The table lists the mean nearest-neighbour distance and formation energy of 17 crystals that contain lanthanum, which I calculated with PET-OMat-S in UPET.

\begin{tabular}{lrrr}
\hline
crystal & structure & mean nearest-neighbour distance (Å) & formation energy (eV/atom) \\
\hline
LaMoN3 & P4mm & 2.0057 & -0.99 \\
La4Ga2N5 & C2/m & 2.1112 & -0.98 \\
LaVN2 & P4/mmm & 2.3434 & -0.55 \\
La2H2C & I-4m2 & 2.4149 & -0.18 \\
LaPt2SiGe & Pmm2 & 2.6461 & -1.04 \\
LaAl2P & P6\_222 & 2.6794 & -0.43 \\
LaRu4Sb12 & Im-3 & 2.6893 & -0.34 \\
La2AuPt3SiSn3 & P1 & 2.6948 & -0.80 \\
SrLaPd4Ge4 & Pmmn & 2.7054 & -0.78 \\
La2Zn3NiPd3Ge3 & P3m1 & 2.7056 & -0.58 \\
La2Al3Sn & Pmm2 & 2.8380 & -0.56 \\
La2AlPt3 & R-3m & 2.8478 & -1.07 \\
LaCeOs4 & F-43m & 2.8751 & -0.15 \\
LaRhSn & P-62m & 2.9340 & -0.89 \\
La3Ir2 & R-3 & 2.9412 & -0.70 \\
LaIn & I4/mmm & 3.3112 & -0.53 \\
La3Pb7 & Cmmm & 3.3896 & -0.50 \\
\hline
\end{tabular}

The mean nearest-neighbour distance ranges from 2.0057 Å for LaMoN3 to 3.3896 Å for La3Pb7. I find no clear link between the formation energy and the mean nearest-neighbour distance in this set.